## Point defects in crystals that contain tantalum: outward shift of the neighbours, maximum atomic spin moment and maximum shift of a host atom from calculation

The table below lists the outward shift of the neighbours, maximum atomic spin moment and maximum shift of a host atom of 9 point defects in crystals that contain tantalum, all calculated with PBEsol in Quantum ESPRESSO.

```
crystal,crystal structure,defect,mean outward shift of neighbours (Å),max. spin moment of an atom (μB),max. shift of a host atom (Å)
YScTa2O8,P2,"Ta vacancy (site 1 of 2), cell of 23 atoms",0.287,0.72,0.860
YTaO4,P2/c,"Y-on-Ta antisite, cell of 24 atoms",0.193,0.44,0.353
La2TaNbO8,P2,"La vacancy (site 2 of 2), cell of 23 atoms",0.147,0.44,0.293
TaVO4,Cmmm,"Ta vacancy, cell of 23 atoms",0.208,0.65,0.274
Li2TaNbO6,R3,"Li-on-Ta antisite, cell of 40 atoms",0.125,0.79,0.229
TaNb2VO8,Cmm2,"O vacancy (site 2 of 4), cell of 23 atoms",-0.150,1.48,0.222
LiTaO3,R3c,"Li vacancy, cell of 39 atoms",0.106,0.11,0.135
Rb2KTaO8,I-42m,"Rb vacancy, cell of 23 atoms",0.034,0.08,0.100
TaCoW2,F-43m,"Ta vacancy, cell of 31 atoms",-0.038,1.25,0.094
```

Here the outward shift of the neighbours and the maximum atomic spin moment appear to be largely unrelated. The smallest maximum atomic spin moment is found for the Rb vacancy in Rb2KTaO8 (0.08 μB), the largest maximum atomic spin moment for the O vacancy in TaNb2VO8 (1.48 μB).